# Calculated distance to the site's neighbours, change in volume per atom and maximum gap near the Fermi level for point defects in crystals that contain tellurium

We take 12 point defects in crystals that contain tellurium and compare their distance to the site's neighbours, change in volume per atom and maximum gap near the Fermi level, calculated with r2SCAN using VASP.

```
crystal     crystal structure                      defect  mean distance to neighbours (Å)  change in volume (%)  max. gap near the Fermi level (eV)
AlCuTe2                 I-42d  Ge-doped, cell of 32 atoms                             2.76                   0.9                                 0.8
ZnTe              zinc blende                    12.5% Ga                             2.76                   2.5                                 0.7
LaCuTeO                P4/nmm  Sb-doped, cell of 32 atoms                             2.57                   0.1                                 1.3
MgTe                 wurtzite  Ca-doped, cell of 36 atoms                             3.02                   1.6                                 3.1
Zn4TeSe3                 P3m1                    8.33% Cl                             2.62                   1.4                                 0.9
Cd2HgTe3                 P3m1   P-doped, cell of 24 atoms                             2.51                  −3.0                                 0.5
ZnCdTe2                  P3m1                      25% As                             2.55                  −6.7                                 0.9
SnPbTeSe                  R3m                      25% Cl                             3.15                   2.0                                 0.5
ZnCu2SiTe4              I-42m  Sn-doped, cell of 32 atoms                             2.60                   0.0                                 0.3
Cd3Te2Se                 P31m                    8.33% As                             2.60                  −1.4                                 0.8
MgZn2Te3                 P3m1  La-doped, cell of 24 atoms                             3.07                   3.9                                 1.6
CdCu2SnTe4              I-42m                     12.5% S                             2.44                  −4.0                                 0.2
```

Looking at change in volume per atom, the range runs from −6.7 % for ZnCdTe2 with 25% As up to 3.9 % for La-doped MgZn2Te3. As the distance to the site's neighbours goes up, the change in volume per atom mostly goes up with it. Compare Ca-doped MgTe and ZnTe with 12.5% Ga. The distance to the site's neighbours of Ca-doped MgTe is larger (3.02 Å against 2.76 Å), but its change in volume per atom is smaller (1.6 % against 2.5 %). For the 4 crystals that contain cadmium, the mean change in volume per atom comes to −3.8 %. The others average 1.6 %. With distance to the site's neighbours values of 2.57 Å and 2.55 Å, Sb-doped LaCuTeO and ZnCdTe2 with 25% As are close. Their changes in volume per atom, 0.1 % and −6.7 %, are far apart.